A table of films that contain barium with their ionisation energy, band gap and electron affinity

The following table holds 13 films that contain barium. For each of them the ionisation energy, band gap and electron affinity were calculated with HSE06@PBE, and the program used was GPAW 26.7.0. Before these calculations, the structures were relaxed with a different method, PBEsol.

```
crystal,crystal structure,film,ionisation energy (eV),band gap (eV),electron affinity (eV)
BaCSNCl(010),P2_1/m,9.1 Å,6.4,5.20,1.188
BaCa2F6(10-10),P-3m1,10.5 Å,8.7,7.67,1.007
BaZnAsF(100),P4/nmm,4.2 Å,4.4,1.75,2.615
BaSnO2(010),P2_1/c,16.4 Å,4.0,2.56,1.399
BaP2C(10-10),R-3m,7.5 Å,4.7,1.58,3.156
BaCl2(001),Pnma,18.7 Å,7.5,6.40,1.126
BaSe(001),rock salt,6.6 Å,4.8,2.97,1.807
BaSiN2(001),Cmce,7.6 Å,3.9,2.84,1.087
BaSrPdO3(001),–,"13 Å, Ba at the surface",3.4,1.88,1.485
BaSeS(010),Cc,9.6 Å,4.9,2.30,2.638
BaS2(010),C2/c,9.4 Å,5.0,2.87,2.169
Ba2ZnO3(001),C2/c,18.7 Å,5.4,3.95,1.403
BaIF(100),P4/nmm,6.9 Å,5.4,4.09,1.355
```

The electron affinity ranges from 1.007 eV for BaCa2F6(10-10) up to 3.156 eV for BaP2C(10-10). As a rule of thumb, a larger band gap goes with a smaller electron affinity in this table, with some exceptions. One exception: BaSe(001) has a larger band gap than BaSnO2(010) (2.97 eV against 2.56 eV), while its electron affinity is larger (1.807 eV against 1.399 eV). The same kind of exception appears with Ba2ZnO3(001) and BaSiN2(001). Here Ba2ZnO3(001) is the one with the larger band gap, 3.95 eV as opposed to 2.84 eV, yet the electron affinity of Ba2ZnO3(001), 1.403 eV, is larger than the 1.087 eV found for BaSiN2(001). BaSiN2(001) and BaS2(010) have nearly the same band gap, 2.84 eV and 2.87 eV, but clearly different electron affinities: 1.087 eV and 2.169 eV.